Listed below are the band gap and mean nearest-neighbour distance of 10 films that contain selenium, as calculated using PBEsol and the VASP code.

```json
[
  {"crystal": "MgSe(11-20)", "crystal structure": "wurtzite", "film": "10.5 Å", "band gap (eV)": 2.77, "mean nearest-neighbour distance (Å)": 2.53},
  {"crystal": "MgCd3Se3S(11-20)", "crystal structure": "R3m", "film": "4.2 Å", "band gap (eV)": 2.20, "mean nearest-neighbour distance (Å)": 2.50},
  {"crystal": "BaTiAg2Se4(001)", "crystal structure": "I222", "film": "4.2 Å", "band gap (eV)": 1.58, "mean nearest-neighbour distance (Å)": 2.55},
  {"crystal": "FeSe(11-20)", "crystal structure": "NiAs type", "film": "7.4 Å", "band gap (eV)": 0.00, "mean nearest-neighbour distance (Å)": 2.34},
  {"crystal": "CoSe(10-10)", "crystal structure": "NiAs type", "film": "12.3 Å", "band gap (eV)": 0.00, "mean nearest-neighbour distance (Å)": 2.36},
  {"crystal": "YSe(001)", "crystal structure": "rock salt", "film": "8.5 Å", "band gap (eV)": 0.00, "mean nearest-neighbour distance (Å)": 2.76},
  {"crystal": "TlNi2Se2(100)", "crystal structure": "I4/mmm", "film": "7.6 Å", "band gap (eV)": 0.00, "mean nearest-neighbour distance (Å)": 2.51},
  {"crystal": "Pt3Se4S2(010)", "crystal structure": "C2/m", "film": "5.6 Å", "band gap (eV)": 0.00, "mean nearest-neighbour distance (Å)": 2.39},
  {"crystal": "In2AgAsSe2(100)", "crystal structure": "I-4m2", "film": "8.5 Å", "band gap (eV)": 0.00, "mean nearest-neighbour distance (Å)": 2.58},
  {"crystal": "PdSeS(001)", "crystal structure": "P2_1/c", "film": "11.1 Å", "band gap (eV)": 0.00, "mean nearest-neighbour distance (Å)": 2.27}
]
```

Among the crystals considered, YSe(001) has the largest mean nearest-neighbour distance (2.76 Å) and PdSeS(001) the smallest (2.27 Å). We find no systematic dependence of the band gap on the mean nearest-neighbour distance among these crystals. Although MgCd3Se3S(11-20) and TlNi2Se2(100) have nearly the same mean nearest-neighbour distance (2.50 Å and 2.51 Å), their band gap differs markedly (2.20 eV and 0.00 eV).